# Gap between filled and empty levels and defect formation energy of tellurium vacancies from calculation

The following table gives the gap between filled and empty levels and defect formation energy for 10 tellurium vacancies. These values come from r2SCAN+rVV10 calculations carried out in VASP 6.6.1.

```
crystal        crystal structure                                                defect  gap between filled and empty levels (eV)  defect formation energy (eV)
W3MoTe4Se4                    Pm            Te vacancy (site 2 of 4), cell of 23 atoms                                     0.000                         2.869
Mo2Te3Se                    P3m1            Te vacancy (site 3 of 3), cell of 23 atoms                                     0.000                         2.927
Ge4Sb2Te7                   R-3m            Te vacancy (site 2 of 4), cell of 51 atoms                                     0.000                         1.607
Ge2SnSb6Te9S3                 Cm            Te vacancy (site 6 of 6), cell of 41 atoms                                     0.000                         1.747
ZrPtTeS3                    P3m1                          Te vacancy, cell of 23 atoms                                     0.064                         1.938
SnSb2Te4                    R-3m            Te vacancy (3-fold site), cell of 27 atoms                                     0.079                         1.801
MoTeSe                        Cm            Te vacancy (site 4 of 4), cell of 23 atoms                                     0.084                         2.913
WMo3Te7S                      Cm            Te vacancy (site 1 of 7), cell of 23 atoms                                     0.257                         2.788
GeBi2Te4                     R3m  Te vacancy (next to 3 Bi and 3 Ge), cell of 27 atoms                                     0.273                         1.905
Mo2TeSe2S                   P3m1                          Te vacancy, cell of 23 atoms                                     0.515                         2.009
```

In this table, the defect formation energy and the gap between filled and empty levels vary largely independently of each other. The Te vacancy in ZrPtTeS3 and the Te vacancy in GeBi2Te4 have nearly the same defect formation energy (1.938 eV and 1.905 eV) but clearly different values of the gap between filled and empty levels (0.064 eV and 0.273 eV). Separating the 5 crystals that contain molybdenum from the rest gives a mean defect formation energy of 2.701 eV for this group and 1.800 eV for the remainder. The defects are neutral, and their energies refer to atoms exchanged with the pure elements.